## Computed net spin moment per atom and band gap for a set of crystals of four elements

The table below lists the net spin moment per atom and band gap of 11 crystals of four elements, calculated with r2SCAN0 in VASP 6.6.1. The crystal structures had previously been relaxed with PBEsol.

```
crystal     structure  net moment per atom (μB)  band gap (eV)
ScAlFe2O6          R3                      0.00            5.1
MnZnCd2Te4         Cm                      0.62            2.7
Ti2ZnNiO6          R3                      0.20            5.5
SrTi2B2O7         R32                      0.17            1.7
AlFe2BiO6          R3                      0.00            3.9
LiMnPO4         P-42c                      0.71            5.6
LiMnPO4           I-4                      0.71            6.0
MgCr4CdSe8      F-43m                      0.86            2.2
Cr2CuAgO4        C2/m                      0.75            4.1
LaAlFe2O6          R3                      0.00            4.9
LiMnPO4       P-42_1m                      0.71            5.9
```

We find no systematic dependence of the band gap on the net spin moment per atom among these crystals. For the 3 crystals that contain iron, the mean net spin moment per atom amounts to 0.00 μB. The remaining crystals average 0.59 μB.

It should be kept in mind that not all of these crystals are necessarily synthesisable. The calculations do not address this, and some of the structures are purely hypothetical.